Calculations with AM05 in VASP 6.6.1 give the minimum direct gap and density of 17 crystals that contain oxygen, collected in the table.

| crystal | minimum direct gap (eV) | density (g/cm³) |
|---|---|---|
| YAlO3 (R-3c) | 5.11 | 5.41 |
| LaLuAl2O6 (I-42m) | 3.86 | 7.50 |
| LaGaO3 (R-3c) | 3.86 | 7.27 |
| LuYAl2O6 (I-42m) | 3.78 | 6.99 |
| SnTe2O6 (Pa-3) | 3.42 | 4.97 |
| Sr2ZrSnO6 (P4/mmm) | 2.96 | 5.77 |
| SnSe2O6 (Pa-3) | 2.83 | 4.31 |
| Ba2TaBiO6 (R-3) | 2.52 | 8.08 |
| SrZrAl2O6 (P4/mmm) | 2.32 | 5.46 |
| SnS2O6 (Pa-3) | 2.16 | 3.55 |
| BaZrAl2O6 (P4/mmm) | 2.14 | 6.04 |
| BaCaZrTiO6 (P4mm) | 2.06 | 5.05 |
| TaAlGe2O6 (Fm-3m) | 2.03 | 6.65 |
| BaNaZrBiO6 (F-43m) | 1.42 | 6.42 |
| AlInCu2O4 (P-3m1) | 1.33 | 5.86 |
| Mg2HfTiO6 (Fm-3m) | 1.27 | 5.10 |
| Ba2TiPbO6 (P4/mmm) | 1.24 | 7.38 |

The minimum direct gap varies without a discernible dependence on the density. The highest density belongs to Ba2TaBiO6 (8.08 g/cm³), the lowest to SnS2O6 (3.55 g/cm³). A nearly equal density does not imply a similar minimum direct gap: YAlO3 and SrZrAl2O6 show 5.41 g/cm³ and 5.46 g/cm³, but 5.11 eV and 2.32 eV. The density grows steadily as one element descends its group: SnS2O6 3.55 g/cm³, SnSe2O6 4.31 g/cm³, SnTe2O6 4.97 g/cm³.

The calculations leave open whether every crystal listed can be made. A number of them have not been realised outside computation.